**Elastic constant C44 and lattice parameter a of crystals with the Heusler structure**

This memo reports elastic constant C44 and lattice parameter a for 10 crystals with the Heusler structure. All values come from PET-OMAD-S calculations in UPET.

\begin{tabular}{lrr}
\hline
crystal & C44 (GPa) & a (Å) \\
\hline
YAg2Sn & 37.1 & 6.908 \\
AlRu2W & 128.6 & 6.067 \\
AuPd2Bi & 44.0 & 6.567 \\
Ga2CuIr & 51.5 & 6.010 \\
LiPd2Si & 78.2 & 5.866 \\
LiZn2Au & 62.9 & 6.113 \\
LiIn2Ir & 70.4 & 6.447 \\
LiZn2Ru & 83.9 & 5.925 \\
LiPd2Sn & 56.8 & 6.249 \\
ZrInNi2 & 73.1 & 6.231 \\
\hline
\end{tabular}

YAg2Sn has the largest lattice parameter a in the table, at 6.908 Å, and LiPd2Si the smallest, at 5.866 Å. In general, where the elastic constant C44 is higher, the lattice parameter a is smaller. One exception is LiIn2Ir compared with Ga2CuIr. Its elastic constant C44 is higher (70.4 GPa against 51.5 GPa), while its lattice parameter a is larger (6.447 Å against 6.010 Å).